**Volume per atom and minimum direct gap in crystals of space group P3m1**

The table lists the volume per atom and minimum direct gap of 9 crystals of space group P3m1, calculated with vdW-DF in SIESTA.

| crystal | volume per atom (Å³) | minimum direct gap (eV) |
|---|---|---|
| MgCdTe2 | 36.45 | 1.3 |
| MgCdSe2 | 29.33 | 1.4 |
| MgCdSeS | 27.49 | 1.2 |
| ZnCdSeS | 25.81 | 0.8 |
| MgCdS2 | 25.39 | 2.0 |
| GaInP2 | 25.09 | 0.3 |
| ZrCdSeC | 24.53 | 1.1 |
| MgZrSeC | 23.37 | 1.2 |
| RbNaGeF6 | 16.38 | 5.1 |

No clear relation between the minimum direct gap and the volume per atom is apparent in the table. For MgCdS2 25.39 Å³, MgCdSe2 29.33 Å³, MgCdTe2 36.45 Å³, which differ only in one element taken from successive periods of the same group, the volume per atom increases steadily. MgCdTe2 has the largest volume per atom in the table, 36.45 Å³. The smallest value, 16.38 Å³, belongs to RbNaGeF6. For the 6 crystals that contain cadmium, the volume per atom averages 28.17 Å³. The remaining crystals average 21.61 Å³.